# Crystals that contain chromium: degree of spin polarisation near the Fermi level and net spin moment per atom

Each row is one of 13 crystals that contain chromium. The columns give the degree of spin polarisation near the Fermi level and net spin moment per atom. These are calculated values (WC, Quantum ESPRESSO 7.5). Before these calculations, the structures were relaxed with a different method, PBE.

| crystal | degree of spin polarisation (%) | net moment per atom (μB) |
|---|---|---|
| Li2CrTe2 (P-4m2) | 100.00 | 0.80 |
| Rb2CrHgF6 (Fm-3m) | 71.95 | 0.23 |
| HfCr2AlN4 (P2/m) | 68.49 | 0.63 |
| HfTiCr2N4 (P2/m) | 65.95 | 0.51 |
| Nb2CrN3 (Immm) | 40.67 | 0.43 |
| Ta2CrN3 (Immm) | 40.55 | 0.44 |
| CrSb (NiAs type) | 32.29 | 1.41 |
| CrAs (NiAs type) | 30.57 | 1.23 |
| ZrHf2Cr2N5 (I4/mmm) | 24.32 | 0.54 |
| Cr6CoCu (P-6m2) | 13.85 | 0.11 |
| La2CrFeO6 (R-3) | 12.28 | 0.76 |
| CrPb (NiAs type) | 11.79 | 1.75 |
| Ti4CrN5 (R-3m) | 1.83 | 0.21 |

The net spin moment per atom does not tell you much about the degree of spin polarisation near the Fermi level here. We see no clear trend. Ti4CrN5 has the lowest degree of spin polarisation near the Fermi level of all entries. Li2CrTe2 has the highest degree of spin polarisation near the Fermi level.